Each of the 15 crystals that contain sulfur in this table has its density and band gap given, calculated with LDA in VASP 6.6.1. With LDA, calculated band gaps usually come out smaller than measured.

```
crystal             density (g/cm³)  band gap (eV)
Zn5Cd2HgS8 (Pm)                5.07            1.1
Zn8Cd2Te5Se4S (Pm)             5.73            0.4
AlCdS2Cl (P2/m)                3.68            1.2
CuInS2 (R-3m)                  4.61            0.9
Bi2Sb2Te2Se3S (Pm)             7.13            0.4
CuBS2 (I-42d)                  4.26            1.6
Bi2SO2 (I4/mmm)                9.43            0.8
ZnIn2Se2S2 (Cmm2)              5.09            0.9
Zn4Se3S (P-43m)                5.27            1.4
Sc2CdS4 (I-4)                  3.20            2.2
Zn5CdS5O (P3m1)                4.68            0.5
MgCdSeS (P3m1)                 4.17            1.6
Ba2SeS (P4/mmm)                4.92            1.8
Mg6Te4SeS (P3)                 3.63            1.9
WMoSe3S (P3m1)                 8.03            0.7
```

Crystals with a larger band gap mostly have a lower density. Compare Zn4Se3S and Zn5CdS5O. The band gap of Zn4Se3S is larger, 1.4 eV against 0.5 eV, but its density is higher: 5.27 g/cm³ against 4.68 g/cm³. The density ranges from 3.20 g/cm³ for Sc2CdS4 up to 9.43 g/cm³ for Bi2SO2.